# Calculated minimum direct gaps for crystals that contain germanium

Calculated with LDA in GPAW: minimum direct gaps for 11 crystals that contain germanium. Before these runs, each structure was relaxed with r2SCAN+rVV10. The mean atomic mass is fixed by the formula and is not a result of the runs.

| crystal | structure | mean atomic mass (u) | minimum direct gap (eV) |
|---|---|---|---|
| GeSb4Te7 | P-3m1 | 121 | 0.221 |
| GeSb4Te6S | P-3m1 | 113 | 0.231 |
| GeBiSbTe4 | Pm | 131 | 0.288 |
| GeBiSbTe4 | C2/m | 131 | 0.430 |
| GaGeBi3Se7 | P3m1 | 110 | 0.445 |
| GeTe | Pnma | 100 | 0.479 |
| GeC | P6_3/mmc | 42 | 0.559 |
| GeSnSe2 | P4mm | 87 | 0.561 |
| GeSnSeS | P2_1/m | 76 | 0.876 |
| GeSnSe2 | Pmn2_1 | 87 | 0.906 |
| CdGeO2 | P4mm | 54 | 1.202 |

A higher mean atomic mass generally goes with a smaller minimum direct gap here, though not in every case. One exception: the mean atomic mass of GeSnSe2 (Pmn2_1) is higher than that of GeC, 87 u against 42 u, yet its minimum direct gap, 0.906 eV, is larger than 0.559 eV. Likewise, GeBiSbTe4 (C2/m) has a higher mean atomic mass than GeSb4Te6S (131 u vs. 113 u) but a larger minimum direct gap (0.430 eV vs. 0.231 eV). Of all entries, CdGeO2 has the largest minimum direct gap, 1.202 eV, and GeSb4Te7 the smallest minimum direct gap, 0.221 eV. Mean minimum direct gap: 0.330 eV for the 5 crystals that contain tellurium, 0.758 eV for the others.